Computed net spin moment per atom and Poisson's ratio of crystals that contain nickel

The table below lists the net spin moment per atom and Poisson's ratio of 10 crystals that contain nickel. All values were calculated with PBE in the unnamed code.

| crystal | net moment per atom (μB) | Poisson's ratio |
|---|---|---|
| FeCo2Ni (P4/mmm) | 1.63 | 0.297 |
| CsNiCl3 (P6_3/mmc) | 0.40 | 0.305 |
| NiSnPF (P4/mmm) | 0.19 | 0.313 |
| MnFeNi6 (Fm-3m) | 1.25 | 0.277 |
| Al8Fe4CoNi3 (Pm-3m) | 0.00 | 0.227 |
| NiAg (P4/mmm) | 0.15 | 0.348 |
| Mn7FeNi8 (Fmmm) | 2.15 | 0.361 |
| RbK3Ni2O4 (Amm2) | 0.40 | 0.283 |
| ZrNiF6 (Fm-3m) | 0.25 | 0.316 |
| TiNiO3 (R-3) | 0.40 | 0.309 |

Across the table, the Poisson's ratio did not follow the net spin moment per atom in any clear way. Mn7FeNi8 came out with the highest Poisson's ratio, 0.361, and Al8Fe4CoNi3 with the lowest Poisson's ratio, 0.227.